# Table of densities of states near the Fermi level for crystals that contain carbon

Using CP2K 2026.2 with PBE, we computed the densities of states near the Fermi level of 14 crystals that contain carbon. The results are listed in the table. All crystals had first been relaxed with PBEsol, and these structures were then used for the calculations. The column with the mean atomic mass was added from the formulas and was not an output of the calculations.

```
crystal    structure  DOS within 0.2 eV of the Fermi level (states/eV per atom)  mean atomic mass (u)
Si7C              Cm                                                      0.045                  26.1
Nb2WCN2         Amm2                                                      0.176                  68.3
ZrHf2CN2        I4mm                                                      0.236                  81.4
Ag2Pb2TeC      P-6m2                                                      0.272                 128.3
TaSi2SnC2       Imm2                                                      0.400                  63.3
NbMnC2      P6_3/mmc                                                      0.411                  43.0
Ti2Nb3CN4       Immm                                                      0.420                  44.2
Ta2VC3          Immm                                                      0.424                  74.8
VW3CN3          P3m1                                                      0.437                  82.1
Nb4VC2N3          Cm                                                      0.463                  48.9
Ca3TaAs2C      P-6m2                                                      0.552                  66.1
Hf3CN            R3m                                                      0.589                 112.3
HfV4CN4          R3m                                                      0.665                  45.0
Ru2CO          P-6m2                                                      0.880                  57.5
```

The mean atomic mass and the density of states near the Fermi level did not appear to be related in any clear way. The density of states near the Fermi level ranged from 0.045 states/eV per atom for Si7C to 0.880 states/eV per atom for Ru2CO.

It should be kept in mind that calculations of this kind cannot tell whether every one of these crystals can be made. Some have only been proposed on paper.